### Distance to the site's neighbours and gap between filled and empty levels across point defects in crystals that contain oxygen, as calculated

For 6 point defects in crystals that contain oxygen, the distance to the site's neighbours and gap between filled and empty levels were calculated with PBE0 in the unnamed plane-wave code, and the table gathers the results.

\begin{tabular}{lrrrr}
\hline
crystal & crystal structure & defect & mean distance to neighbours (Å) & gap between filled and empty levels (eV) \\
\hline
ZrO2 & P4\_2/nmc & Pd-doped, cell of 48 atoms & 1.99 & 4.4 \\
LiNbO3 & R3c & Au-doped, cell of 40 atoms & 2.55 & 4.4 \\
SrTiO3 & I4/mcm & Li-doped, cell of 40 atoms & 2.03 & 0.0 \\
Cu2GeO4 & I4\_1/amd & Si-doped, cell of 28 atoms & 1.65 & 4.0 \\
Ba2In2O5 & Ima2 & Zn-doped, cell of 36 atoms & 2.19 & 0.0 \\
Ca2SiO4 & I4/mmm & H-doped, cell of 35 atoms & 1.84 & 1.8 \\
\hline
\end{tabular}

No clear link between distance to the site's neighbours and gap between filled and empty levels emerges from these rows.